We calculate the refractive index at 193 nm, extinction coefficient at 193 nm and electronic permittivity of 11 crystals with the cubic perovskite structure with PBEsol in VASP, and the following table reports the results.

| crystal | refractive index at 193 nm | extinction coefficient at 193 nm | electronic relative permittivity |
|---|---|---|---|
| TiGeO3 | 1.4 | 2.361 | 9.7 |
| HfPbO3 | 2.2 | 2.293 | 6.7 |
| PbTiO3 | 2.5 | 2.259 | 8.6 |
| PbZrO3 | 2.2 | 2.172 | 7.0 |
| SnPbO3 | 2.0 | 1.857 | 6.3 |
| YAlO3 | 2.5 | 1.471 | 4.7 |
| BaSnO3 | 2.5 | 0.909 | 5.0 |
| LaAlO3 | 2.5 | 0.595 | 4.8 |
| CsCdF3 | 1.9 | 0.550 | 2.7 |
| NaCdF3 | 1.5 | 0.486 | 2.2 |
| SrSiO3 | 2.4 | 0.124 | 4.0 |

Among these crystals, TiGeO3 has the highest electronic permittivity, 9.7, and NaCdF3 the lowest, 2.2. Crystals with a higher extinction coefficient at 193 nm mostly have a higher electronic permittivity as well. HfPbO3 and PbTiO3 depart from the trend. With an extinction coefficient at 193 nm of 2.293, HfPbO3 exceeds PbTiO3 (2.259), yet the electronic permittivity of HfPbO3, 6.7, is lower than that of PbTiO3, 8.6. For the 4 crystals that contain lead, the electronic permittivity averages 7.2. The remaining crystals average 4.7.